# Outward shift of the neighbours and maximum shift of a host atom of point defects in crystals that contain zirconium

For 18 point defects in crystals that contain zirconium, the outward shift of the neighbours and maximum shift of a host atom were calculated with r2SCAN in the unnamed plane-wave code and are given in the table.

| crystal | crystal structure | defect | mean outward shift of neighbours (Å) | max. shift of a host atom (Å) |
|---|---|---|---|---|
| ZrHf3Si4Se2S2 | I4mm | Hf vacancy (next to 4 S, 1 Se and 4 Si), cell of 47 atoms | 0.032 | 0.082 |
| ZrHf3O8 | Pmm2 | Zr-on-Hf antisite (site 1 of 2), cell of 48 atoms | 0.012 | 0.012 |
| ZrN | rock salt | Zr vacancy, cell of 53 atoms | 0.093 | 0.093 |
| ZrTi4N5 | R-3m | Zr vacancy, cell of 39 atoms | 0.038 | 0.081 |
| Zr2Al4C5 | R-3m | Al vacancy (site 1 of 2), cell of 43 atoms | 0.298 | 0.438 |
| Sr2ZrCu2Se5 | C2/m | Cu vacancy, cell of 29 atoms | -0.031 | 0.122 |
| Zr2HfTiO8 | C222 | O vacancy (next to 1 Hf, 1 Ti and 1 Zr), cell of 35 atoms | 0.023 | 0.102 |
| ZrHfTiN3 | Imm2 | N vacancy (site 1 of 3), cell of 29 atoms | 0.053 | 0.116 |
| ZrTi3O8 | Cmmm | Ti vacancy (site 2 of 2), cell of 23 atoms | 0.150 | 0.249 |
| ZrPt3Si4 | Pm | Pt vacancy (site 1 of 3), cell of 31 atoms | -0.179 | 1.482 |
| ZrSnSe4 | – | Se-on-Sn antisite, sheet, cell of 36 atoms | -0.070 | 0.139 |
| ZrTi3Si4 | Cmc2_1 | Zr vacancy, cell of 31 atoms | -0.121 | 0.169 |
| Zr4HfO10 | I4/m | Hf-on-Zr antisite, cell of 45 atoms | -0.009 | 0.010 |
| Zr2HfTaS8 | – | Zr vacancy (site 1 of 2), sheet, cell of 23 atoms | 0.030 | 0.165 |
| ZrHfN | Pmn2_1 | Zr vacancy, cell of 23 atoms | 0.055 | 0.129 |
| Mg4ZrHfO8 | C2/m | Hf-on-Mg antisite (6-fold site), cell of 28 atoms | 0.006 | 0.167 |
| Zr2TiTe6 | – | Ti-on-Zr antisite, sheet, cell of 27 atoms | -0.097 | 0.099 |
| BaZrS3 | Pnma | Zr vacancy, cell of 39 atoms | -0.268 | 1.881 |

The largest outward shift of the neighbours in the table is found for the Al vacancy in Zr2Al4C5 (0.298 Å), the smallest for the Zr vacancy in BaZrS3 (-0.268 Å). Sorting by the maximum shift of a host atom does not bring the outward shift of the neighbours into any recognisable order.